Table: densities of states near the Fermi level for crystals that contain tungsten

For this entry we calculated the densities of states near the Fermi level of 13 crystals that contain tungsten, using MS2 as implemented in VASP 6.6.1. We did not relax the structures again here. They come from an earlier relaxation with PBEsol. No calculation is needed for the mean atomic mass: it follows from the chemical formula.

```
crystal   structure  DOS within 0.2 eV of the Fermi level (states/eV per atom)  mean atomic mass (u)
TiW4           Fmmm                                                       0.65                156.65
NbW2Mo         Cmm2                                                       0.41                139.13
TiTaW          Imma                                                       0.91                137.55
ZrWGe          Ima2                                                       0.52                115.90
W4N3         I4/mmm                                                       0.66                111.05
ZrWSi          Ima2                                                       0.52                101.05
MnWSeS         P3m1                                                       0.57                 87.45
NbW3CN3          Cm                                                       0.50                 87.31
HfW2MoN4      P-6m2                                                       0.39                 87.27
WP2            C2/m                                                       0.27                 81.93
ZrWN2         P-6m2                                                       0.38                 75.77
WMoSi3Ge         Cm                                                       0.09                 72.78
WMoN3F3          Cm                                                       0.38                 47.35
```

Where the density of states near the Fermi level is higher, the mean atomic mass is usually higher too. Take MnWSeS (density of states near the Fermi level 0.57 states/eV per atom, mean atomic mass 87.45 u) and NbW2Mo (density of states near the Fermi level 0.41 states/eV per atom, mean atomic mass 139.13 u). The first has the higher density of states near the Fermi level, but its mean atomic mass is lower, which goes against the trend. TiTaW and TiW4 likewise do not follow the tendency. Although TiTaW has the higher density of states near the Fermi level of the two (0.91 states/eV per atom versus 0.65 states/eV per atom), TiTaW has a lower mean atomic mass, with 137.55 u versus 156.65 u for TiW4. The highest density of states near the Fermi level belongs to TiTaW, with 0.91 states/eV per atom, and the lowest density of states near the Fermi level to WMoSi3Ge, with 0.09 states/eV per atom. Averaged over the 4 crystals that contain molybdenum, the density of states near the Fermi level is 0.32 states/eV per atom, compared with 0.55 states/eV per atom for the remaining ones.